Table of ionisation energy, electron affinity and minimum direct gap for films that contain aluminium

The table listed the ionisation energy, electron affinity and minimum direct gap of 10 films that contain aluminium, calculated with PBE0@PBE in GPAW. Structural relaxation had been carried out earlier with a different method, PBEsol.

```
crystal             crystal structure                    film  ionisation energy (eV)  electron affinity (eV)  minimum direct gap (eV)
Al2AsP(11-20)                     R3m                   5.9 Å                    6.24                     4.6                    1.604
Al2GaP2N(100)                    Imm2                   9.0 Å                    6.09                     3.7                    2.344
Al2GaIn3As3P3(010)                 Cm                  12.3 Å                    5.95                     3.5                    2.680
Al2InAsP2(100)                   Imm2                   8.0 Å                    6.23                     3.5                    2.971
AlN(110)                            –  9 Å, Al at the surface                    5.85                     2.9                    2.982
AlTlAsP(11-20)                   P3m1                   4.1 Å                    6.39                     3.3                    3.311
AlP(10-10)                   wurtzite                  16.7 Å                    6.51                     3.3                    3.350
AlSb(10-10)                  wurtzite                   3.8 Å                    5.95                     2.7                    3.470
AlGaO3(10-11)                     R-3                   8.1 Å                    9.01                     3.7                    5.382
AlHO2(010)                       Pnma                   5.7 Å                    8.97                     2.0                    6.968
```

The largest minimum direct gap was calculated for AlHO2(010), at 6.968 eV, and the smallest minimum direct gap for Al2AsP(11-20), at 1.604 eV. A larger electron affinity mostly went together with a smaller minimum direct gap. Compared with AlN(110), AlGaO3(10-11) had a larger electron affinity, 3.7 eV against 2.9 eV, but a larger minimum direct gap, 5.382 eV against 2.982 eV, contrary to the tendency. Taken separately, the 6 crystals that contain phosphorus averaged 2.710 eV in minimum direct gap, while the others averaged 4.700 eV.